## Density, mean nearest-neighbour distance and formation energy in crystals of space group Pm, computed values

Below are 9 crystals of space group Pm. We calculated their density, mean nearest-neighbour distance and formation energy with r2SCAN, using the unnamed plane-wave code.

| crystal | density (g/cm³) | mean nearest-neighbour distance (Å) | formation energy (eV/atom) |
|---|---|---|---|
| ZrSiGe4Sn2 | 4.939 | 2.547 | 0.174 |
| Ti4W3MoSi8 | 7.695 | 2.494 | -0.390 |
| Ti4CoPt3Si8 | 7.275 | 2.417 | -0.481 |
| NiPt3Si3Ge | 11.340 | 2.374 | -0.577 |
| Si5SnAs8 | 4.239 | 2.373 | 0.104 |
| NiPt3Si4 | 10.977 | 2.370 | -0.637 |
| HfSi4GeN8 | 4.819 | 1.757 | -1.072 |
| TiV4RuW2O20 | 4.041 | 1.742 | -2.226 |
| TaNbP2O10 | 4.772 | 1.649 | -2.247 |

TaNbP2O10 has the lowest formation energy of all entries. ZrSiGe4Sn2 has the highest formation energy. As a rule, a larger mean nearest-neighbour distance comes with a higher formation energy. There may be exceptions. Not all crystals follow it. Ti4CoPt3Si8 has a larger mean nearest-neighbour distance than Si5SnAs8, 2.417 Å versus 2.373 Å. Its formation energy, however, is lower: -0.481 eV/atom versus 0.104 eV/atom. HfSi4GeN8 and TiV4RuW2O20 have almost the same mean nearest-neighbour distance, 1.757 Å and 1.742 Å. Their formation energy differs clearly: -1.072 eV/atom for HfSi4GeN8, -2.226 eV/atom for TiV4RuW2O20.